### Point defects in crystals that contain tungsten and their maximum shift of a host atom, defect formation energy and outward shift of the neighbours

The following table holds calculated maximum shift of a host atom, defect formation energy and outward shift of the neighbours for 9 point defects in crystals that contain tungsten. The unnamed code was used with rVV10 for all of them.

| crystal | crystal structure | defect | max. shift of a host atom (Å) | defect formation energy (eV) | mean outward shift of neighbours (Å) |
|---|---|---|---|---|---|
| WMoSe4 | P-6m2 | W-on-Se antisite (next to 3 Mo), cell of 24 atoms | 0.062 | 5.60 | −0.03 |
| NbWSeS3 | Cm | Nb-on-W antisite (next to 3 S and 3 Se), cell of 24 atoms | 0.068 | −0.83 | 0.04 |
| W3MoSe8 | Imm2 | Se vacancy (site 4 of 4), cell of 23 atoms | 0.075 | 2.86 | −0.06 |
| NbW3Se8 | Pmm2 | Nb-on-W antisite (site 1 of 3), cell of 24 atoms | 0.076 | −0.94 | 0.04 |
| WMo3Te6Se2 | P3m1 | Se-on-Te antisite (site 5 of 6), cell of 36 atoms | 0.079 | −0.70 | −0.08 |
| WMoS4 | P-3m1 | S vacancy (site 3 of 4), cell of 35 atoms | 0.084 | 3.01 | −0.01 |
| Hf3WSe8 | Pmm2 | W-on-Hf antisite (site 3 of 3), cell of 24 atoms | 0.105 | 2.79 | −0.10 |
| WMo3Te4S4 | P3m1 | Te vacancy (site 3 of 4), cell of 35 atoms | 0.245 | 1.53 | −0.22 |
| W4Te7Se | Pm | Te-on-W antisite (site 2 of 4), cell of 24 atoms | 0.528 | 2.60 | 0.33 |

The largest maximum shift of a host atom in the table belongs to the Te-on-W antisite in W4Te7Se, at 0.528 Å. The smallest belongs to the W-on-Se antisite in WMoSe4, at 0.062 Å. Sort the crystals by outward shift of the neighbours. The maximum shift of a host atom then follows no clear trend. Averaged over the 3 crystals that contain tellurium, the maximum shift of a host atom is 0.284 Å. Averaged over the others, it is 0.078 Å.

Defects are treated as neutral. The reference for exchanged atoms is the pure elements.